# Maximum shift of a host atom and defect formation energy across point defects in crystals that contain oxygen

Computed with MACE-MPA-0 (MACE): maximum shift of a host atom and defect formation energy for 14 point defects in crystals that contain oxygen.

```
crystal     crystal structure                                               defect  max. shift of a host atom (Å)  defect formation energy (eV)
LaCuSeO                P4/nmm                  Cu-on-Se antisite, cell of 32 atoms                          0.178                           2.9
Na3SbO3                 I-43m                         Sb vacancy, cell of 27 atoms                          0.373                           7.1
InAuO2                   R-3m                    Au interstitial, cell of 29 atoms                          1.247                           2.4
HfTiO4                   P2_1            O vacancy (site 3 of 4), cell of 23 atoms                          0.371                           4.9
MgZnO2                   P3m1                     H interstitial, cell of 37 atoms                          0.736                           1.0
MgZn2Cd3O6               P3m1                     O interstitial, cell of 37 atoms                          0.633                           0.9
KNbO3                     R3m                     O interstitial, cell of 36 atoms                          0.515                           1.3
TiSiO4                   Pnc2  O vacancy (next to 1 Si and 2 Ti), cell of 23 atoms                          0.181                           5.4
La2Lu2Y2O9               P3m1                    Cu interstitial, cell of 46 atoms                          0.700                           2.7
Sr2HfTiO6                I4/m                         Sr vacancy, cell of 39 atoms                          0.189                           7.4
Nb2O5                       –     O vacancy (site 1 of 5), sheet, cell of 27 atoms                          0.224                           5.5
Ba2TaBiO6                 R-3                     O interstitial, cell of 41 atoms                          0.836                           0.7
La3YO6                   P3m1                    Cu interstitial, cell of 31 atoms                          0.685                           3.2
Y2O3                    P-3m1                     Y interstitial, cell of 31 atoms                          0.298                           4.5
```

At 1.247 Å, the maximum shift of a host atom of the Au interstitial in InAuO2 is the largest here. The maximum shift of a host atom of the Cu-on-Se antisite in LaCuSeO, 0.178 Å, is the smallest. A larger maximum shift of a host atom usually goes with a lower defect formation energy.

The Sb vacancy in Na3SbO3 breaks the pattern relative to the Cu-on-Se antisite in LaCuSeO, with a larger maximum shift of a host atom (0.373 Å vs 0.178 Å) but a higher defect formation energy (7.1 eV vs 2.9 eV). Averaged over the 3 crystals that contain titanium, the maximum shift of a host atom is 0.247 Å, against 0.584 Å for the rest. Only neutral defects are considered, and their energies assume atoms are exchanged with the pure elements.